The following table gives calculated values for the mean nearest-neighbour distance, Young's modulus and minimum optical phonon frequency of 15 crystals that contain hafnium. The calculations were carried out in UPET 0.3.1 with PET-OMAD-S.

| crystal | structure | mean nearest-neighbour distance (Å) | Young's modulus (GPa) | min. optical phonon at Γ (cm⁻¹) |
|---|---|---|---|---|
| HfAg2MoO6 | R-3 | 2.0183 | 171 | 45.90 |
| HfWO4 | P2_1 | 2.0347 | 279 | 108.42 |
| Hf2TiMoN4 | R3m | 2.1683 | 290 | 101.41 |
| HfTa2W2C5 | C2/m | 2.1754 | 396 | 88.28 |
| HfTa2NbC4 | P2/m | 2.2267 | 400 | 98.09 |
| HfTa2C3 | Immm | 2.2300 | 408 | 119.87 |
| HfTaNbC3 | Imm2 | 2.2314 | 395 | 130.39 |
| Zr2Hf5N7 | C2/m | 2.2344 | 377 | 111.99 |
| Zr3Hf3N4 | C2/m | 2.2477 | 254 | 93.78 |
| Hf2SiC | P4/mmm | 2.4852 | 213 | -43.89 |
| HfWSi | Ima2 | 2.5993 | 239 | 87.48 |
| HfNb3Si4 | Pmm2 | 2.6302 | 169 | 59.96 |
| ZrHfNb2W2 | Pmma | 2.8471 | 125 | 84.02 |
| Sr2Hf2Pb2Bi | Cc | 3.0124 | 43 | 30.57 |
| SrHfSb2Te2 | P4mm | 3.0435 | 63 | 52.53 |

Of the crystals in the table, HfTaNbC3 has the highest minimum optical phonon frequency, 130.39 cm⁻¹, and Hf2SiC has the lowest, -43.89 cm⁻¹. The table suggests a connection between Young's modulus and minimum optical phonon frequency. Crystals with a higher Young's modulus usually show a higher minimum optical phonon frequency as well.

Not every crystal fits this picture. For HfTa2W2C5 the Young's modulus is 396 GPa, which is higher than the 279 GPa of HfWO4, but for HfWO4 the minimum optical phonon frequency is 108.42 cm⁻¹, and that of HfTa2W2C5, 88.28 cm⁻¹, is lower. If we separate the 3 crystals that contain silicon from the rest, we find an average minimum optical phonon frequency of 34.52 cm⁻¹ for this group and 88.77 cm⁻¹ for the remaining crystals.

Beginners should take care when reading the phonon frequencies in this table. A negative entry does not describe an ordinary vibration but stands for an imaginary frequency, which means that the structure is not stable in the form given. Calculations of this kind do not tell us whether all of these crystals can actually be made. Some of them exist only on paper.